**Band gaps of crystals that contain oxygen**

For 7 crystals that contain oxygen, I computed the band gaps with GPAW at the PW91 level, and the results are collected in the following table. I took the structures from an earlier relaxation with r2SCAN. The mean atomic mass follows directly from the formula and does not depend on the calculations.

\begin{tabular}{lrrr}
\hline
crystal & structure & mean atomic mass (u) & band gap (eV) \\
\hline
CO2 & P6\_222 & 15 & 6.31 \\
SiO2 & P3\_221 & 20 & 6.00 \\
Si3GeO8 & P321 & 24 & 4.03 \\
HfO2 & rutile & 70 & 3.99 \\
BaHf2PbO6 & I4mm & 80 & 3.48 \\
Zr2Si2SO7 & Cm & 32 & 2.83 \\
Bi2TeO2 & I4/mmm & 116 & 0.00 \\
\hline
\end{tabular}

The band gap is largest for CO2 and smallest for Bi2TeO2, with values of 6.31 eV and 0.00 eV. Where one crystal has a larger band gap than another, its mean atomic mass is in most cases lower.

Compared with Zr2Si2SO7, HfO2 has a larger band gap, 3.99 eV against 2.83 eV. Its mean atomic mass, however, is higher: 70 u for HfO2 and 32 u for Zr2Si2SO7. Although the band gap is almost equal for Si3GeO8 (4.03 eV) and HfO2 (3.99 eV), the mean atomic mass is 24 u for Si3GeO8 and 70 u for HfO2.